Point defects in crystals that contain carbon: density of states near the Fermi level and distance to the site's neighbours

The table below lists density of states near the Fermi level and distance to the site's neighbours for 6 point defects in crystals that contain carbon. All values were calculated at the LAK level with VASP 6.6.1.

| crystal | crystal structure | defect | DOS within 0.4 eV of the Fermi level (states/eV per atom) | mean distance to neighbours (Å) |
|---|---|---|---|---|
| SiC | Cm | B-doped, cell of 30 atoms | 0.0 | 1.9154 |
| Si4GeC3 | Cm | 16.7% As | 0.1 | 2.4133 |
| Ge3C | P-4m2 | 16.7% Ga | 0.1 | 2.1214 |
| ZrHf2C2N | P3m1 | 25% Sn, +2.4% biaxial strain in the (0001) plane | 0.2 | 2.3803 |
| NbC | rock salt | 25% Cl | 0.3 | 2.4333 |
| Ti3VC2N2 | R3m | 25% S | 0.5 | 2.5206 |

A larger distance to the site's neighbours mostly goes with a higher density of states near the Fermi level in this set. The tendency does not hold for Si4GeC3 with 16.7% As compared with ZrHf2C2N with 25% Sn. With a larger distance to the site's neighbours (2.4133 Å, against 2.3803 Å for ZrHf2C2N with 25% Sn), Si4GeC3 with 16.7% As has a lower density of states near the Fermi level, 0.1 states/eV per atom against 0.2 states/eV per atom. At the upper end of the distance to the site's neighbours range is Ti3VC2N2 with 25% S with 2.5206 Å. At the lower end is B-doped SiC with 1.9154 Å.